Table of ionisation energy and electron affinity: films that contain zinc

The table below lists the ionisation energy and electron affinity of 6 films that contain zinc, which I calculated with PW91 in VASP. Structure relaxation was done earlier, with PBE.

```
crystal          crystal structure    film  ionisation energy (eV)  electron affinity (eV)
ZnSnO3(11-20)                  R3c  10.7 Å                   7.035                    6.19
ZnCdO2(11-20)                  R3m   6.9 Å                   5.799                    4.88
ZnCdTe2(11-20)                 R3m   6.8 Å                   5.325                    3.74
ZnO(110)                 rock salt   6.1 Å                   5.304                    5.24
ZnAs(010)                     Pbca   3.7 Å                   4.793                    3.66
Mg2ZnSi3N6(010)                 Cm  13.8 Å                   4.564                    3.38
```

I get the largest electron affinity for ZnSnO3(11-20), at 6.19 eV, and the smallest electron affinity for Mg2ZnSi3N6(010), at 3.38 eV. On the whole, the electron affinity is larger where the ionisation energy is higher. I note ZnCdO2(11-20) against ZnO(110) as an exception: the ionisation energy is 5.799 eV vs. 5.304 eV, so the ionisation energy of ZnCdO2(11-20) is higher, while its electron affinity, 4.88 eV, is smaller than the 5.24 eV I get for ZnO(110).